For 9 crystals of three elements, the elastic constant C44, elastic constant C12, Young's modulus and mean nearest-neighbour distance given here were computed at the MACE-MPA-0+D3(BJ) level using MACE 0.3.16.

```
crystal                C44 (GPa)  C12 (GPa)  Young's modulus (GPa)  mean nearest-neighbour distance (Å)
NaTaO3 (P4/mbm)             84.1      83.00                    259                                2.093
TaFeSb (half-Heusler)       54.9     179.60                    194                                2.538
Ga2CdO4 (spinel)            85.9     140.88                    143                                2.042
LuTaO4 (I-4m2)              30.5      97.07                    135                                2.014
ZrHfO4 (I-4m2)              16.6     106.14                    100                                2.079
Ga2TeSe (R3m)               12.8      21.76                     46                                2.499
InBi3S6 (R3m)               14.6      37.32                     44                                2.718
Na3PS4 (I-43m)               5.3      17.67                     25                                2.346
AlAgTe2 (P3m1)               3.7      46.46                     24                                2.737
```

Crystals with a higher elastic constant C12 tend to have a higher elastic constant C44 as well, although the trend is not without exceptions. A case that does not fit is the comparison of ZrHfO4 (elastic constant C12 106.14 GPa, elastic constant C44 16.6 GPa) with NaTaO3 (elastic constant C12 83.00 GPa, elastic constant C44 84.1 GPa), where the higher elastic constant C12 is accompanied by a lower elastic constant C44. A mean elastic constant C12 of 119.89 GPa is found for the 3 crystals that contain tantalum, against 61.70 GPa for all other entries.